# Mean nearest-neighbour distance and work function for a set of films that contain boron

In this table, 16 films that contain boron appear with their mean nearest-neighbour distance and work function. None of the numbers were measured. All were calculated with PBE in VASP 6.6.1.

```
crystal	crystal structure	film	mean nearest-neighbour distance (Å)	work function (eV)
B6As2PN3(10-10)	P31m	4.5 Å	1.6184	5.27
La2BC3(001)	–	13 Å, B at the surface	1.7649	5.55
LuNi2B2C(100)	I4/mmm	8.7 Å	1.8318	4.27
OsB2(100)	Pmmn	8.7 Å	1.8954	5.02
CoNiB2(010)	Pmc2_1	7.8 Å	1.9050	5.00
CoB(100)	Pnma	10.3 Å	1.9351	4.31
FeB(001)	Cmcm	10.3 Å	1.9477	4.96
Be2B(111)	antifluorite	15.8 Å	1.9489	4.10
V2Cr3B5(001)	–	7 Å, V at the surface	1.9506	4.24
B3SbP2(11-20)	P3m1	5.1 Å	1.9743	5.36
TiB(001)	Pnma	9.1 Å	2.0249	3.66
FeCoB(010)	Pbcm	7.5 Å	2.0378	3.84
V2BC(110)	–	8 Å, V at the surface	2.0452	4.56
Mo3B2(100)	P4/mbm	12.1 Å	2.1389	4.43
ZnIr2B2(101)	I4/mmm	5.8 Å	2.1703	4.59
In3B2P5(001)	–	14 Å, B at the surface	2.3390	5.84
```

Knowing the work function of a crystal here says little about its mean nearest-neighbour distance.